I calculated the mean nearest-neighbour distance and minimum direct gap of 17 sheets that contain selenium with PBEsol+D3 in SIESTA. The results are in the table.

| crystal | form | mean nearest-neighbour distance (Å) | minimum direct gap (eV) |
|---|---|---|---|
| SnSe2 | 2 layers | 2.74 | 0.93 |
| ZnBi2Se4 | single layer | 2.77 | 1.23 |
| GaInSe2 | single layer | 2.57 | 1.76 |
| Bi2Se3 | single layer | 2.90 | 1.35 |
| Sb2Se3 | 2 layers | 2.71 | 0.86 |
| In4Se3S | single layer | 2.61 | 1.92 |
| Ga2TeSe | single layer | 2.50 | 1.40 |
| In3Se2S | 2 layers | 2.59 | 1.25 |
| Ga2SeS | single layer | 2.40 | 2.51 |
| GaSe | single layer | 2.45 | 2.33 |
| Bi2Sb2Te3Se3 | 2 layers | 2.91 | 0.51 |
| Ga4SeS3 | 2 layers | 2.36 | 1.99 |
| In2TeSe | single layer | 2.74 | 1.25 |
| InSe | 3 layers | 2.65 | 0.90 |
| ZnSnSe2 | single layer | 2.56 | 1.37 |
| BiSbSe3 | turned 180°, Se over Se | 2.87 | 0.68 |
| Al2SeS | 3 layers | 2.39 | 2.37 |

Of the crystals in the table, Ga2SeS has the largest minimum direct gap, 2.51 eV, and Bi2Sb2Te3Se3 the smallest minimum direct gap, 0.51 eV. On the whole, the minimum direct gap is smaller where the mean nearest-neighbour distance is larger. Compare Bi2Se3 with Sb2Se3: mean nearest-neighbour distance 2.90 Å against 2.71 Å, minimum direct gap 1.35 eV against 0.86 eV. The mean nearest-neighbour distance of Bi2Se3 is larger, and still its minimum direct gap is larger. For Bi2Se3 and Bi2Sb2Te3Se3, the mean nearest-neighbour distance hardly differs (2.90 Å, 2.91 Å), while the minimum direct gap does (1.35 eV, 0.51 eV). The mean minimum direct gap is 0.68 eV for the 3 crystals that contain antimony and 1.61 eV for the remainder.